## Transverse speed of sound, formation energy, lattice parameter a and Poisson's ratio across a set of crystals of space group Pmm2 that contain selenium

We start from 9 crystals of space group Pmm2 that contain selenium. For each of them the table gives the transverse speed of sound, formation energy, lattice parameter a and Poisson's ratio, calculated at the PET-MAD-S 1.6 level with UPET 0.3.1.

```
crystal	transverse speed of sound (km/s)	formation energy (eV/atom)	a (Å)	Poisson's ratio
MgPbTeSe	1.72	-0.8161	4.41	0.27
Be2Cd4Te5Se	1.87	-0.5413	4.31	0.31
Zn2Cd2TeSe2S	1.99	-0.7516	4.18	0.32
Zn3CdTeSe2S	2.18	-0.7933	4.12	0.30
Mg3CdTeSeS2	2.26	-1.2580	4.22	0.34
Zn4TeSe3	2.29	-0.7897	4.08	0.28
Zn4TeSe2S	2.38	-0.8167	4.04	0.29
Mg3CdSeS3	2.50	-1.4258	4.09	0.35
BeCdSeS	2.57	-0.8663	3.77	0.30
```

Of the crystals in the table, Be2Cd4Te5Se has the highest formation energy, -0.5413 eV/atom, and Mg3CdSeS3 has the lowest, -1.4258 eV/atom. In most cases, the crystal with the higher formation energy has the lower transverse speed of sound. The tendency does not hold for Zn2Cd2TeSe2S and MgPbTeSe. The formation energy of Zn2Cd2TeSe2S is higher, -0.7516 eV/atom against -0.8161 eV/atom, but its transverse speed of sound, 1.99 km/s, is higher than that of MgPbTeSe, 1.72 km/s. One more exception: the formation energy is higher for Zn4TeSe2S (-0.8167 eV/atom) than for Mg3CdTeSeS2 (-1.2580 eV/atom), but the transverse speed of sound of Zn4TeSe2S, 2.38 km/s, is higher than the 2.26 km/s found for Mg3CdTeSeS2. With a formation energy of -0.8161 eV/atom and -0.8167 eV/atom, MgPbTeSe and Zn4TeSe2S are almost alike in this respect. Their transverse speed of sound is not: 1.72 km/s against 2.38 km/s.